The table contains 11 crystals of space group Fm-3m that contain oxygen together with their lattice parameter a and density, which were calculated with PET-MAD-S 1.6 in UPET 0.3.1. The mean atomic mass followed from the formula and was therefore not one of the calculated results.

```
crystal     a (Å)  mean atomic mass (u)  density (g/cm³)
TaPb2BiO6  8.5045                  90.0             9.72
TaPb2AsO6  8.1805                  76.6             9.30
TaPb2SbO6  8.3803                  81.3             9.18
ZrNbPb2O6  8.2035                  69.5             8.36
Ba2MgWO6   8.1067                  57.9             7.22
BaTi2PbO6  7.9212                  53.6             7.17
ScTaSn2O6  8.1042                  55.9             6.98
Sr2LiReO6  7.8453                  46.4             6.39
Ba2LaNbO6  8.6825                  60.2             6.11
Ca2MgWO6   7.7820                  38.4             5.42
Ca2ZrTiO6  7.9570                  31.5             4.16
```

I found that a larger lattice parameter a usually went together with a higher mean atomic mass. An exception to this was Ba2LaNbO6: its lattice parameter a (8.6825 Å) was larger than that of TaPb2AsO6 (8.1805 Å), but its mean atomic mass (60.2 u) was lower than that of TaPb2AsO6 (76.6 u). The lattice parameter a ranged from 7.7820 Å for Ca2MgWO6 to 8.6825 Å for Ba2LaNbO6. Going down the group in the series TaPb2AsO6 8.1805 Å, TaPb2SbO6 8.3803 Å, TaPb2BiO6 8.5045 Å, the lattice parameter a rose each time.